The following table contains calculated mean nearest-neighbour distance and elastic constant C12 for 15 crystals that contain lanthanum. The calculations used PET-OMat-S as implemented in UPET.

```
crystal        structure  mean nearest-neighbour distance (Å)  C12 (GPa)
LaAl2        cubic Laves                                3.048      24.21
LaMg           CsCl type                                3.437      29.63
La5Sn3          P6_3/mcm                                3.313      33.25
NaLaSbI           P4/mmm                                3.259      37.64
La3Co2               R-3                                2.847      45.51
LaCeH6              R-3m                                2.359      46.73
KLaSn2S6          P4/mmm                                2.721      50.59
LaPtSb      half-Heusler                                2.971      54.78
NaLaNi4Si2         P-6m2                                2.482      70.41
LaPd2Ge3          P6/mmm                                2.784      85.19
LaRu3Pb2          P6/mmm                                2.849      88.90
LaFeBi2O6             R3                                2.165     115.71
LaScO3              P3m1                                2.195     132.18
LaCeRu2Sn2         P-6m2                                2.890     183.99
LaGdB8C4          I4/mmm                                1.773     227.93
```

Crystals with a larger mean nearest-neighbour distance generally have a lower elastic constant C12. Although LaCeRu2Sn2 has a larger mean nearest-neighbour distance than LaCeH6 (2.890 Å and 2.359 Å), its elastic constant C12 of 183.99 GPa is higher than the 46.73 GPa of LaCeH6. Although their mean nearest-neighbour distance is almost equal, 2.849 Å for LaRu3Pb2 and 2.890 Å for LaCeRu2Sn2, the two differ clearly in elastic constant C12: 88.90 GPa against 183.99 GPa.